The band gap, surface energy, mean nearest-neighbour distance and ionisation energy of films that contain phosphorus as calculated

For 12 films that contain phosphorus, the following table gives the band gap, surface energy, mean nearest-neighbour distance and ionisation energy. These values come from calculations with PBE, carried out in the unnamed plane-wave code.

| crystal | crystal structure | film | band gap (eV) | surface energy (J/m²) | mean nearest-neighbour distance (Å) | ionisation energy (eV) |
|---|---|---|---|---|---|---|
| ScPO4(100) | I-4 | 8.6 Å | 2.6 | 0.85 | 1.6025 | 6.776 |
| InBPN(11-20) | P3m1 | 6.8 Å | 0.5 | 0.59 | 1.7557 | 4.831 |
| ZnGeP2(110) | I-42d | 9.7 Å | 0.8 | 0.74 | 2.3309 | 5.349 |
| GaAlP2(11-20) | R3m | 5.8 Å | 0.6 | 0.88 | 2.3576 | 5.579 |
| AlGa2P3(010) | Imm2 | 11.7 Å | 1.2 | 0.72 | 2.3605 | 5.507 |
| Al2GaAsP2(010) | Imm2 | 11.8 Å | 1.1 | 0.92 | 2.3801 | 5.311 |
| Al2GaIn2P5(11-20) | R3m | 6.0 Å | 0.7 | 0.73 | 2.3962 | 5.479 |
| Ga5As4P(11-20) | R3m | 8.1 Å | 1.1 | 0.57 | 2.4348 | 5.035 |
| Ga4SbAs2P(010) | Cm | 6.2 Å | 0.3 | 0.55 | 2.4536 | 4.978 |
| LiMgP(10-10) | P-62m | 22.7 Å | 0.4 | 0.87 | 2.5457 | 3.810 |
| InTlP2(11-20) | R3m | 6.4 Å | 0.7 | 0.52 | 2.5753 | 5.109 |
| Ba3P4(010) | Fdd2 | 18.3 Å | 0.5 | 0.45 | 2.6556 | 2.844 |

The two ends of the table in band gap are ScPO4(100), with 2.6 eV, and Ga4SbAs2P(010), with 0.3 eV, the former having the largest band gap and the latter the smallest band gap. On the whole, the band gap and the ionisation energy rise together: where the band gap is larger, the ionisation energy is mostly higher too, with some exceptions. A counterexample is provided by Ga5As4P(11-20), whose band gap of 1.1 eV is larger than the 0.6 eV of GaAlP2(11-20), while its ionisation energy (5.035 eV) is nevertheless lower than the 5.579 eV of GaAlP2(11-20).